Maximum shift of a host atom and outward shift of the neighbours of silicon vacancies in crystals that contain tin

Below are the maximum shift of a host atom and outward shift of the neighbours of 17 silicon vacancies in crystals that contain tin. The calculations used PBEsol as implemented in VASP 6.6.1.

| crystal | crystal structure | defect | max. shift of a host atom (Å) | mean outward shift of neighbours (Å) |
|---|---|---|---|---|
| SnSiO4 | Cmmm | Si vacancy, +1.5% biaxial strain in the (001) plane, cell of 23 atoms | 0.4 | 0.22 |
| SiGe3Sn4 | P3m1 | Si vacancy, cell of 31 atoms | 1.9 | -0.47 |
| Si4Ge3Sn | P3m1 | Si vacancy (next to 4 Si), cell of 31 atoms | 1.9 | -0.55 |
| Si3Sn2 | R3m | Si vacancy (site 6 of 6), cell of 29 atoms | 0.8 | -0.46 |
| Si3Sn2C5 | R3m | Si vacancy (site 3 of 3), cell of 29 atoms | 0.5 | 0.39 |
| Si2GeSnO8 | Pm | Si vacancy (site 2 of 2), cell of 47 atoms | 0.3 | 0.19 |
| SiGe2Sn | Pmm2 | Si vacancy, cell of 31 atoms | 0.5 | -0.33 |
| Si14GeSn | P-4m2 | Si vacancy (site 1 of 4), cell of 31 atoms | 0.4 | -0.16 |
| Si6GeSn3 | R3m | Si vacancy (site 5 of 6), cell of 29 atoms | 1.3 | -0.43 |
| Si4SnC | P3m1 | Si vacancy (next to 3 C and 1 Si), −1.6% biaxial strain in the (0001) plane, cell of 23 atoms | 1.9 | -0.42 |
| Si2SnO6 | C2/c | Si vacancy, cell of 35 atoms | 0.4 | -0.10 |
| Si4Ge5Sn | R3m | Si vacancy (site 1 of 4), cell of 29 atoms | 0.5 | -0.28 |
| SiGe5Sn2 | R3m | Si vacancy, cell of 31 atoms | 0.4 | -0.32 |
| Si2GeSnC2 | P3m1 | Si vacancy (4-fold site), cell of 23 atoms | 0.4 | -0.05 |
| Si2Sn | I4/mmm | Si vacancy, cell of 26 atoms | 0.4 | 0.26 |
| Si5GeSnC5 | P3m1 | Si vacancy (site 4 of 5), cell of 35 atoms | 0.3 | 0.20 |
| Si5Sn | P-3m1 | Si vacancy (site 1 of 5), cell of 35 atoms | 0.6 | -0.30 |

The outward shift of the neighbours is largest for the Si vacancy in Si3Sn2C5, at 0.39 Å, and smallest for the Si vacancy in Si4Ge3Sn, at -0.55 Å. The outward shift of the neighbours and the maximum shift of a host atom tend to move in opposite directions: a larger outward shift of the neighbours usually comes with a smaller maximum shift of a host atom. The Si vacancy in Si3Sn2C5 and the Si vacancy in Si14GeSn run counter to this tendency. The outward shift of the neighbours of the Si vacancy in Si3Sn2C5 (0.39 Å) exceeds that of the Si vacancy in Si14GeSn (-0.16 Å), whereas the maximum shift of a host atom of the Si vacancy in Si3Sn2C5 (0.5 Å) is larger than that of the Si vacancy in Si14GeSn (0.4 Å). The mean outward shift of the neighbours is 0.10 Å among the 3 crystals that contain oxygen and -0.21 Å among the rest.